# Computed change in volume per atom and distance to the site's neighbours for arsenic-doped crystals

What follows are the calculated change in volume per atom and distance to the site's neighbours of 7 arsenic-doped crystals. The method was LDA, and the program was CP2K.

```
crystal	crystal structure	defect	change in volume (%)	mean distance to neighbours (Å)
Sb4Te3Se3	P1	As-doped, cell of 30 atoms	-2.326	2.9150
Bi3Sb3Te8Se	Cm	As-doped, cell of 30 atoms	-1.205	2.9675
Pb4Se3S	R-3m	As-doped, cell of 32 atoms	-0.831	2.9086
GeSb2Te2Se2	R-3m	As-doped, cell of 28 atoms	-0.251	2.8682
SiGe3	P-6m2	As-doped, cell of 32 atoms	0.355	2.4525
Si	R-3	As-doped, cell of 32 atoms	0.608	2.4376
Na4HgP2	R-3m	As-doped, cell of 28 atoms	0.659	2.4635
```

There is a clear tendency here. The change in volume per atom is usually smaller when the distance to the site's neighbours is larger. The tendency does not hold for As-doped Bi3Sb3Te8Se and As-doped Sb4Te3Se3. Of the two, As-doped Bi3Sb3Te8Se has the larger distance to the site's neighbours, at 2.9675 Å compared with 2.9150 Å. But its change in volume per atom of -1.205 % is larger than the -2.326 % of As-doped Sb4Te3Se3. Among the crystals, 4 contain selenium. Their mean change in volume per atom is -1.153 %, compared with 0.541 % for the others. The change in volume per atom is largest for As-doped Na4HgP2 (0.659 %) and smallest for As-doped Sb4Te3Se3 (-2.326 %). The distance to the site's neighbours of As-doped Sb4Te3Se3 is 2.9150 Å, and that of As-doped Pb4Se3S is 2.9086 Å. These are nearly the same. The change in volume per atom, -2.326 % against -0.831 %, is clearly not.